**Computed band gap, mean nearest-neighbour distance, work function and density of states near the Fermi level for films that contain phosphorus**

For 11 films that contain phosphorus, the table reports the band gap, mean nearest-neighbour distance, work function and density of states near the Fermi level as calculated with PBEsol in VASP 6.6.1.

| crystal | crystal structure | film | band gap (eV) | mean nearest-neighbour distance (Å) | work function (eV) | DOS within 0.2 eV of the Fermi level (states/eV per atom) |
|---|---|---|---|---|---|---|
| Cs2TiPCl(11-20) | P-6m2 | 8.5 Å | 0.0 | 2.979 | 1.97 | 0.49 |
| In3SbP2(100) | – | 8 Å, P at the surface | 0.0 | 2.880 | 4.49 | 0.64 |
| BaCu2AsP(101) | – | 8 Å, P at the surface | 0.0 | 2.483 | 4.36 | 0.36 |
| Nb2AsP(100) | Imm2 | 8.4 Å | 0.0 | 2.480 | 4.65 | 0.70 |
| WP(001) | Pnma | 6.2 Å | 0.0 | 2.440 | 4.92 | 0.78 |
| NbPS(001) | Immm | 11.9 Å | 0.0 | 2.435 | 5.08 | 0.32 |
| WP2(100) | C2/m | 3.7 Å | 0.0 | 2.422 | 4.73 | 0.58 |
| RuWP2(010) | Pmn2_1 | 17.4 Å | 0.0 | 2.414 | 4.85 | 0.61 |
| CrP2(100) | C2/m | 10.6 Å | 0.0 | 2.292 | 4.65 | 0.45 |
| Ni2P(10-10) | P-62m | 15.1 Å | 0.0 | 2.212 | 5.05 | 0.58 |
| Ta2WPN2(10-10) | – | 9 Å, P at the surface | 0.0 | 2.126 | 4.89 | 0.56 |

The table shows a tendency for the work function to be smaller when the mean nearest-neighbour distance is larger. Compared with CrP2(100), WP(001) has a larger mean nearest-neighbour distance (2.440 Å against 2.292 Å) and still a work function that is larger (4.92 eV against 4.65 eV). Of all entries, Cs2TiPCl(11-20) has the largest mean nearest-neighbour distance (2.979 Å) and Ta2WPN2(10-10) the smallest mean nearest-neighbour distance (2.126 Å).